On the Debye temperature, Poisson's ratio, density of states near the Fermi level and shear modulus of crystals that contain titanium

This section records the Debye temperature, Poisson's ratio, density of states near the Fermi level and shear modulus calculated for 13 crystals that contain titanium. All values came from PBEsol calculations carried out in the unnamed code.

| crystal | structure | elastic Debye temperature (K) | Poisson's ratio | DOS within 0.2 eV of the Fermi level (states/eV per atom) | shear modulus (GPa) |
|---|---|---|---|---|---|
| Ti2CuRh | P4/mmm | 319.0 | 0.39 | 1.17 | 40.36 |
| Zr2TiPdSi4 | Pm | 364.5 | 0.37 | 0.56 | 43.84 |
| Ti2NbPt | Heusler | 361.6 | 0.32 | 0.98 | 75.07 |
| TiAlIr | I4mm | 383.7 | 0.30 | 0.85 | 80.34 |
| TiTaAl2 | Pmmm | 410.8 | 0.29 | 0.63 | 71.28 |
| Ti2TaBi | P4/mmm | 314.4 | 0.28 | 0.77 | 68.67 |
| TiTaN | P3m1 | 499.1 | 0.27 | 0.27 | 130.97 |
| ZrTiNbN3 | Imm2 | 716.1 | 0.27 | 0.39 | 161.62 |
| ScTi2N | P6_3/mmc | 536.3 | 0.26 | 1.11 | 68.94 |
| Sr2Ti2O5 | P4/mmm | 565.0 | 0.26 | 0.42 | 80.70 |
| HfTi2MoSi4 | Pm | 513.7 | 0.26 | 0.55 | 98.24 |
| Ti2SiN | R3m | 736.2 | 0.24 | 0.32 | 124.28 |
| TiNbCN | C2/m | 816.3 | 0.23 | 0.35 | 195.36 |

Crystals with a higher density of states near the Fermi level tended to have a lower shear modulus. This tendency did not hold for Ti2NbPt and Zr2TiPdSi4. Although Ti2NbPt had the higher density of states near the Fermi level (0.98 states/eV per atom against 0.56 states/eV per atom), its shear modulus of 75.07 GPa was higher than the 43.84 GPa of Zr2TiPdSi4. A further exception was TiAlIr: its density of states near the Fermi level of 0.85 states/eV per atom was higher than that of TiTaAl2 (0.63 states/eV per atom), yet its shear modulus (80.34 GPa) was higher than the 71.28 GPa found for TiTaAl2.